For 8 crystals of space group P4/mmm that contain sulfur, the band gap and mean nearest-neighbour distance were calculated with vdW-DF-C09 in SIESTA 5.4.2 and are given in the table.

```
crystal  band gap (eV)  mean nearest-neighbour distance (Å)
Cd2SeS             0.0                               2.7697
WS2O               0.0                               2.1164
LiBiS2             0.0                               2.7235
Ba2SO              1.6                               3.0064
Sr2TeS             2.0                               3.1585
Sr2SO              2.1                               2.8207
Ca2SO              2.2                               2.6441
Mg2SO              3.1                               2.3927
```

Sorting by the band gap does not bring the mean nearest-neighbour distance into any recognisable order. Crystals that contain oxygen, 5 in number, have a mean band gap of 1.8 eV. For the others the mean is 0.7 eV.